Calculated lattice parameter c and Fermi velocity of crystals of space group R3m that contain nitrogen

The following table holds the lattice parameter c and Fermi velocity of 14 crystals of space group R3m that contain nitrogen. All values come from calculations with PBEsol in GPAW.

| crystal | c (Å) | mean Fermi velocity (×10⁵ m/s) |
|---|---|---|
| NaTiBrN | 20.002 | 1.6 |
| In2AsN | 19.731 | 3.8 |
| AlCuIN | 19.631 | 4.1 |
| AlCuBrN | 19.215 | 3.3 |
| TiCrSiN | 18.696 | 2.2 |
| BSbN2 | 17.493 | 5.0 |
| Co2NF | 16.982 | 2.2 |
| B2SbN | 16.019 | 4.8 |
| ZrTiCN | 15.353 | 6.6 |
| TaWCN | 15.190 | 6.7 |
| TiNbCN | 15.090 | 6.4 |
| TiTaCN | 15.074 | 6.8 |
| TiMoCN | 14.948 | 5.3 |
| WMoN | 14.891 | 4.0 |

The Fermi velocity is highest for TiTaCN, at 6.8 ×10⁵ m/s, and lowest for NaTiBrN, at 1.6 ×10⁵ m/s. The Fermi velocity and the lattice parameter c tend to run in opposite directions: where the Fermi velocity is higher, the lattice parameter c is usually smaller. ZrTiCN departs from this tendency. Its Fermi velocity is higher than that of WMoN (6.6 ×10⁵ m/s against 4.0 ×10⁵ m/s), but its lattice parameter c is larger (15.353 Å against 14.891 Å).